# Results for crystals that contain carbon: density and volume per atom

For this sheet I ran r2SCAN calculations in VASP 6.6.1 on 9 crystals that contain carbon. The table gives the resulting density and volume per atom. The column of mean atomic mass needs no calculation, since the formula determines it.

```
crystal	structure	density (g/cm³)	volume per atom (Å³)	mean atomic mass (u)
Ta5CN4	R-3m	14.92	10.83	97
Nb2CN	P-3m1	8.04	10.93	53
Zr2CN	Pm	6.88	12.58	52
ZrSi2Ge2C	Imm2	4.36	19.34	51
Si4Ge3Sn2C3	P3m1	4.74	17.61	50
Zn2C	antifluorite	6.88	11.48	48
V4AsPC2	P-3m1	6.07	11.42	42
Si9C	Cm	2.47	17.80	26
KCSN	Pbcm	1.93	20.88	24
```

Among these crystals, the volume per atom of KCSN is largest, at 20.88 Å³, while that of Ta5CN4 is smallest, at 10.83 Å³. In most cases, the crystal with the larger volume per atom has the lower density. Not every pair follows this. For Zr2CN the volume per atom is 12.58 Å³ and for V4AsPC2 it is 11.42 Å³, so Zr2CN has the larger volume per atom, yet the density of Zr2CN, 6.88 g/cm³, is higher than that of V4AsPC2, 6.07 g/cm³. Density is mean atomic mass over volume per atom. The volume per atom is larger for Zr2CN, but its mean atomic mass of 52 u exceeds the 42 u of V4AsPC2 by enough to make Zr2CN denser. Although Ta5CN4 and Nb2CN have nearly equal volumes per atom, 10.83 Å³ and 10.93 Å³, their densities of 14.92 g/cm³ and 8.04 g/cm³ are clearly different.